Calculated gap between filled and empty levels and maximum atomic spin moment of antimony-doped crystals

For 10 antimony-doped crystals, the gap between filled and empty levels and maximum atomic spin moment were calculated with PBEsol, using GPAW, and are summarised in the table.

\begin{tabular}{lrrrr}
\hline
crystal & crystal structure & defect & gap between filled and empty levels (eV) & max. spin moment of an atom (μB) \\
\hline
Si2GeN4 & P2\_1/m & Sb-doped, cell of 28 atoms & 0.0 & 0.17 \\
CaPbF4 & R-3m & Sb-doped, −1\% biaxial strain in the (0001) plane, cell of 24 atoms & 0.1 & 0.33 \\
CrGeTe3 & – & Sb-doped, sheet, cell of 30 atoms & 0.1 & 2.73 \\
BeF2 & P6\_222 & Sb-doped, cell of 27 atoms & 1.1 & 0.37 \\
CrF2 & P2\_1/c & Sb-doped, −1.2\% biaxial strain in the (100) plane, cell of 36 atoms & 0.3 & 3.46 \\
Si3GeO8 & C2 & Sb-doped, cell of 24 atoms & 0.5 & 0.19 \\
ZnGa2S4 & I-4 & Sb-doped, cell of 35 atoms & 0.2 & 0.21 \\
Ga2TeSe2 & I4\_1md & Sb-doped, cell of 30 atoms & 0.3 & 0.28 \\
MnSe & rock salt & Sb-doped, cell of 28 atoms & 0.0 & 3.98 \\
Hg3Te2Br2 & I2\_13 & Sb-doped, cell of 28 atoms & 0.1 & 0.18 \\
\hline
\end{tabular}

The largest maximum atomic spin moment in the table is found for Sb-doped MnSe (3.98 μB), the smallest for Sb-doped Si2GeN4 (0.17 μB). A clear connection between the gap between filled and empty levels and the maximum atomic spin moment is not apparent in these data.